For 8 crystals of space group Pm that contain nitrogen, we calculate the band gaps with WC, running the calculations in SIESTA 5.4.2, and collect the results in the table below. A prior relaxation with PBE fixes the crystal structures used here. We take the mean atomic mass straight from each formula rather than from the calculations.

```
crystal,band gap (eV),mean atomic mass (u)
Si2GeN4,3.5,26.4
Al2GaInN4,1.6,36.8
SiGe5N8,2.2,35.9
ZrSi2N4,2.0,29.1
AlGaIn2N4,0.8,47.8
Si2PbN4,0.8,45.6
HfSi2N4,2.4,41.5
ZrSi5N8,2.4,24.6
```

Where the mean atomic mass is higher, the band gap tends to be smaller. With a mean atomic mass of 41.5 u, HfSi2N4 outranks ZrSi2N4 at 29.1 u. Its band gap, however, comes out larger: 2.4 eV for HfSi2N4 against 2.0 eV for ZrSi2N4.

Calculations with WC usually underestimate band gaps compared with measurement.